Using VASP at the PBEsol level, we calculated the defect formation energy and outward shift of the neighbours of 10 point defects in crystals that contain hafnium. The values are listed below.

```
crystal,crystal structure,defect,defect formation energy (eV),mean outward shift of neighbours (Å)
Hf4CN3,Pm-3m,"N-on-C antisite, cell of 32 atoms",-1.63,0.02
HfSnS4,Imma,"S vacancy (next to 1 Hf and 2 Sn), cell of 23 atoms",1.25,0.15
Zr3HfO8,P-42m,"O vacancy (next to 1 Hf and 1 Zr), cell of 23 atoms",6.15,-0.05
Hf3TiNbC5,R3m,"Ti-on-Hf antisite (site 1 of 3), cell of 30 atoms",0.42,-0.04
ZrHfAl2Ni2,P-62m,"Ni vacancy (site 3 of 3), cell of 35 atoms",1.76,-0.12
Zr3Hf4Sn,Pmm2,"Zr vacancy (site 1 of 3), cell of 31 atoms",2.48,-0.03
HfAl3,I4/mmm,"Hf vacancy, cell of 31 atoms",2.29,-0.05
BaSr2Hf3O9,P4/mmm,"Sr vacancy, cell of 29 atoms",8.62,0.09
HfTaC2,P4/mmm,"Hf vacancy, cell of 31 atoms",7.07,0.03
ZrHfO4,P-4m2,"Hf-on-Zr antisite, cell of 24 atoms",-0.30,-0.02
```

For this set of crystals, the defect formation energy neither rises nor falls consistently with the outward shift of the neighbours. The S vacancy in HfSnS4 has the largest outward shift of the neighbours in the table, at 0.15 Å, whereas the smallest outward shift of the neighbours belongs to the Ni vacancy in ZrHfAl2Ni2, at −0.12 Å. The 4 crystals that contain zirconium have a mean outward shift of the neighbours of −0.06 Å, compared with 0.03 Å for the others. Each defect is neutral, and its energy is calculated with the pure elements as the source or sink of atoms.